### Ionisation energy, band gap and electron affinity of films that contain oxygen

The table below lists the ionisation energy, band gap and electron affinity of 10 films that contain oxygen, all calculated with PBEsol in GPAW 26.7.0.

\begin{tabular}{lrrrrr}
\hline
crystal & crystal structure & film & ionisation energy (eV) & band gap (eV) & electron affinity (eV) \\
\hline
PbO2(010) & – & 15 Å, O at the surface & 7.1 & 0.146 & 7.00 \\
GeO2(10-11) & P3\_121 & 3.4 Å & 7.0 & 0.861 & 6.11 \\
SiO2(0001) & – & 9 Å, O at the surface & 8.4 & 3.748 & 4.63 \\
HfTeO(11-20) & P3m1 & 5.3 Å & 5.3 & 1.061 & 4.24 \\
TiO2(001) & Pnma & 18.0 Å & 6.7 & 2.671 & 3.98 \\
MgSiO3(100) & C2/m & 20.7 Å & 6.6 & 3.328 & 3.24 \\
MgSnO3(0001) & R-3 & 9.4 Å & 6.2 & 3.063 & 3.10 \\
BaTa2O6(100) & Pbam & 6.1 Å & 5.7 & 2.817 & 2.87 \\
BaLa2ZrO6(001) & P2\_1/c & 12.0 Å & 4.2 & 2.660 & 1.57 \\
MgO(001) & rock salt & 16.8 Å & 5.3 & 3.766 & 1.51 \\
\hline
\end{tabular}

- In most cases, a crystal with a higher ionisation energy than another also has a larger electron affinity.
- Not every pair follows this pattern. Although MgSnO3(0001) has a higher ionisation energy than HfTeO(11-20), 6.2 eV versus 5.3 eV, its electron affinity of 3.10 eV is smaller than that of HfTeO(11-20), which is 4.24 eV.
- If we separate the 3 crystals that contain magnesium from the rest, their mean electron affinity is 2.62 eV, against 4.34 eV for the others.
- Of all entries, PbO2(010) shows the largest electron affinity and MgO(001) the smallest.